For each of 9 crystals that contain barium, the following table gives the formation energy, volume per atom and density as calculated with MACE-MPA-0 in MACE.

```
crystal             formation energy (eV/atom)  volume per atom (Å³)  density (g/cm³)
BaSrHfPbO6 (Pmmm)                       −2.660                 15.26            7.692
BaCd3O4 (Pm-3m)                         −1.347                 15.85            7.053
BaSrZrHfO6 (P4mm)                       −3.444                 14.81            6.622
Ba2In2O5 (Ima2)                         −2.188                 17.79            6.059
BaSnB2O6 (R-3)                          −2.556                 13.37            4.639
BaPd2P2 (P4/mmm)                        −0.810                 21.16            6.467
Ba2MgIrO6 (Fm-3m)                       −2.189                 13.78            7.074
KBa2Bi3O9 (P-3m1)                       −1.760                 16.67            7.205
BaTi2PbO6 (P4/mmm)                      −2.829                 12.85            6.931
```

Among these crystals, BaPd2P2 has the highest formation energy, −0.810 eV/atom, and BaSrZrHfO6 the lowest formation energy, −3.444 eV/atom. In most cases, a higher formation energy goes together with a larger volume per atom. An exception is BaCd3O4: its formation energy (−1.347 eV/atom) is higher than that of Ba2In2O5 (−2.188 eV/atom), yet its volume per atom, 15.85 Å³, is smaller than that of Ba2In2O5 (17.79 Å³).